Calculated maximum atomic spin moment, maximum gap near the Fermi level and defect formation energy of 7 potassium vacancies are given below. Method: PBEsol. Program: Quantum ESPRESSO.

| crystal | crystal structure | defect | max. spin moment of an atom (μB) | max. gap near the Fermi level (eV) | defect formation energy (eV) |
|---|---|---|---|---|---|
| K2TiF6 | P-3m1 | K vacancy, cell of 26 atoms | 0.09 | 5.0 | 7.03 |
| KH2Br3O | Pc | K vacancy, cell of 27 atoms | 0.10 | 2.2 | 4.69 |
| K2PdCl4 | P4/mmm | K vacancy, cell of 27 atoms | 0.12 | 1.5 | 4.53 |
| K2SnO3 | Pnma | K vacancy, cell of 23 atoms | 0.26 | 2.4 | 3.95 |
| K2V2MnO7 | P-42_1m | K vacancy, cell of 23 atoms | 3.45 | 0.7 | 2.97 |
| KYSO | Pmm2 | K vacancy, cell of 31 atoms | 0.31 | 1.3 | 2.30 |
| K4NiPtH4 | P4/mmm | K vacancy (5-fold site), cell of 29 atoms | 0.34 | 0.5 | 1.00 |

Maximum atomic spin moment ranges from 0.09 μB for the K vacancy in K2TiF6 to 3.45 μB for the K vacancy in K2V2MnO7. As a tendency, maximum atomic spin moment is smaller in crystals whose defect formation energy is higher. Compare the K vacancy in K2V2MnO7 and the K vacancy in KYSO: defect formation energy 2.97 eV against 2.30 eV, maximum atomic spin moment 3.45 μB against 0.31 μB. Here the higher defect formation energy comes with a maximum atomic spin moment that is larger.

Defect energies are for neutral defects, with atoms exchanged with the pure elements.